## Formation energy and density of crystals of three elements

This table holds the calculated formation energy and density of 8 crystals of three elements. The calculations were done in VASP at the PBEsol level.

| crystal | structure | formation energy (eV/atom) | density (g/cm³) |
|---|---|---|---|
| VMnB2 | Amm2 | −0.685 | 6.3 |
| Y2TeSe | R-3m | −1.631 | 6.2 |
| Zr2HfS6 | Immm | −1.327 | 5.2 |
| CaPt4O8 | R-3m | −0.800 | 8.4 |
| BaMg2Pb2 | P4/nmm | −0.424 | 6.7 |
| NbVN2 | Ama2 | −1.292 | 7.6 |
| Ca4SbAs | I4mm | −0.924 | 3.5 |
| Hf3W2N5 | R-3m | −1.200 | 15.1 |

The highest density in the table belongs to Hf3W2N5, with 15.1 g/cm³, and the lowest to Ca4SbAs, with 3.5 g/cm³. There is no clear connection between the density and the formation energy of these crystals. VMnB2 and Y2TeSe have nearly the same density (6.3 g/cm³ and 6.2 g/cm³), but clearly different values of the formation energy: −0.685 eV/atom and −1.631 eV/atom.